## Mean nearest-neighbour distance and lattice parameter c, computed for crystals of the WC type that contain silver

Calculations with PBE in GPAW gave the mean nearest-neighbour distance and lattice parameter c of 8 crystals of the WC type that contain silver shown in the table.

| crystal | mean nearest-neighbour distance (Å) | c (Å) |
|---|---|---|
| AlAg | 2.80 | 4.439 |
| NiAg | 2.73 | 4.454 |
| CoAg | 2.71 | 4.593 |
| InAg | 2.99 | 4.674 |
| CdAg | 2.97 | 4.771 |
| AgAu | 2.94 | 4.802 |
| AgRu | 2.74 | 4.822 |
| AgIr | 2.75 | 4.853 |

In this table, mean nearest-neighbour distance does not follow lattice parameter c in any clear way. The largest value of mean nearest-neighbour distance belongs to InAg (2.99 Å), the smallest to CoAg (2.71 Å).